With r2SCAN in VASP, we calculate the densities of states near the Fermi level of 10 crystals that contain boron and list them below. PBEsol supplies the relaxed structures on which these calculations rest. We obtain the mean atomic mass from the formula alone, not from the calculations.

\begin{tabular}{lrr}
\hline
crystal & DOS within 0.2 eV of the Fermi level (states/eV per atom) & mean atomic mass (u) \\
\hline
LaCo2B2 (I4/mmm) & 0.394 & 56 \\
Mn2GeB (Pmn2\_1) & 0.512 & 48 \\
Cr3B2 (P4/mbm) & 0.706 & 36 \\
SrScB4C4 (P4/m) & 0.099 & 22 \\
B4AsN3 (Pmm2) & 0.032 & 20 \\
Au4BN2Cl (P4/mmm) & 0.147 & 108 \\
CoB (Cmcm) & 0.318 & 35 \\
CeIr3B (Pm-3m) & 1.125 & 146 \\
ScRuB (P-62m) & 0.734 & 52 \\
AlB4AsP4 (Imm2) & 0.111 & 27 \\
\hline
\end{tabular}

- We find the highest density of states near the Fermi level for CeIr3B, at 1.125 states/eV per atom, and the lowest density of states near the Fermi level for B4AsN3, at 0.032 states/eV per atom.
- The density of states near the Fermi level and the mean atomic mass mostly go up together in this table.
- Cr3B2 and Au4BN2Cl break the tendency. The density of states near the Fermi level is higher for Cr3B2 (0.706 states/eV per atom, against 0.147 states/eV per atom), while the mean atomic mass is lower for Cr3B2 (36 u, against 108 u).

Such calculations say nothing about whether each crystal can be made. Some of the crystals listed exist only on paper.